### Results for crystals of space group R-3: net spin moment per atom and band gap

I computed the net spin moment per atom and band gap of 10 crystals of space group R-3 at the PBE+U level with GPAW 26.7.0, and the table below summarizes the values. The structures used here are those obtained from an earlier relaxation with PBEsol. The mean atomic mass follows from the formula alone and is not a result of the calculations.

| crystal | net moment per atom (μB) | mean atomic mass (u) | band gap (eV) |
|---|---|---|---|
| La2AlFeO6 | 0.500 | 46 | 2.4 |
| MnSnO3 | 1.000 | 44 | 0.8 |
| MnCoO3 | 0.000 | 32 | 1.1 |
| La2MnFeO6 | 0.100 | 48 | 0.0 |
| Li8CrO6 | 0.133 | 14 | 1.5 |
| LiVF3 | 0.000 | 23 | 4.1 |
| AlRuBi2O6 | 0.088 | 64 | 0.0 |
| La2AlRuO6 | 0.097 | 50 | 0.0 |
| Li8VO6 | 0.067 | 13 | 0.0 |
| CoNiO3 | 0.600 | 33 | 0.7 |

The net spin moments per atom show no clear dependence on the mean atomic masses in this table.